## Maximum zone-centre phonon frequencies without LO shift of crystals that contain aluminium

For 14 crystals that contain aluminium, the table gives maximum zone-centre phonon frequencies without LO shift. The values come from PBE calculations that I run in VASP 6.6.1. The column with the mean atomic mass needs no calculation beyond the formula.

| crystal | structure | max. phonon at Γ, no LO shift (cm⁻¹) | mean atomic mass (u) |
|---|---|---|---|
| SrHfAl2O6 | P4/mmm | 834.1 | 41.61 |
| LuYAl2O6 | P-3m1 | 820.0 | 41.38 |
| LuAlO3 | P3m1 | 766.7 | 49.99 |
| AlBP2 | R3m | 696.5 | 24.93 |
| Al2AsP | Cm | 415.2 | 39.96 |
| Al3Ir | P6_3/mmc | 398.6 | 68.29 |
| LiAl3 | Cu3Au type | 359.2 | 21.97 |
| Al3BiAs2 | P3m1 | 345.8 | 73.30 |
| Al2NiRu | Heusler | 333.7 | 53.43 |
| NbAl | WC type | 332.1 | 59.94 |
| TaAl2Ni | I4/mmm | 307.4 | 73.40 |
| TaAl2 | fluorite | 261.8 | 78.30 |
| AlCuPt | half-Heusler | 257.4 | 95.20 |
| AlInHg | half-Heusler | 139.8 | 114.13 |

On the whole, the mean atomic mass falls as the maximum zone-centre phonon frequency without LO shift rises: where the maximum zone-centre phonon frequency without LO shift is higher, the mean atomic mass tends to be lower. Against this tendency, SrHfAl2O6 has a higher maximum zone-centre phonon frequency without LO shift than LiAl3 (834.1 cm⁻¹ against 359.2 cm⁻¹) and yet a higher mean atomic mass (41.61 u against 21.97 u). The crystals that contain oxygen (3 of them) have a mean maximum zone-centre phonon frequency without LO shift of 806.9 cm⁻¹, the others one of 349.8 cm⁻¹.